I ran r2SCAN calculations in VASP 6.6.1 for 6 crystals that contain titanium, and the table gives the volume per atom and density that came out of them. The mean atomic mass is not a result of the calculations. It follows from the formula.

```json
[
  {"crystal": "Ti3CN2", "structure": "C2/c", "volume per atom (Å³)": 9.73, "mean atomic mass (u)": 30.6, "density (g/cm³)": 5.2},
  {"crystal": "TiWO5", "structure": "Pm", "volume per atom (Å³)": 11.96, "mean atomic mass (u)": 44.5, "density (g/cm³)": 6.2},
  {"crystal": "Ba2SrHfTi2O9", "structure": "Cmmm", "volume per atom (Å³)": 13.10, "mean atomic mass (u)": 52.0, "density (g/cm³)": 6.6},
  {"crystal": "ZrHfTi2Si4", "structure": "Pmmm", "volume per atom (Å³)": 16.07, "mean atomic mass (u)": 59.7, "density (g/cm³)": 6.2},
  {"crystal": "Ti2Al9NiPt3", "structure": "R3", "volume per atom (Å³)": 16.46, "mean atomic mass (u)": 65.5, "density (g/cm³)": 6.6},
  {"crystal": "HfTiSi2", "structure": "P2_1/c", "volume per atom (Å³)": 15.90, "mean atomic mass (u)": 70.6, "density (g/cm³)": 7.4}
]
```

The volume per atom ranges from 9.73 Å³ for Ti3CN2 to 16.46 Å³ for Ti2Al9NiPt3. A larger volume per atom usually goes with a higher mean atomic mass here.

ZrHfTi2Si4 and HfTiSi2 go against this: with 16.07 Å³ against 15.90 Å³, ZrHfTi2Si4 has the larger volume per atom, while its mean atomic mass (59.7 u) is lower than that of HfTiSi2 (70.6 u). Averaged over the 3 crystals that contain hafnium, the volume per atom is 15.02 Å³, compared with 12.72 Å³ for the remaining crystals.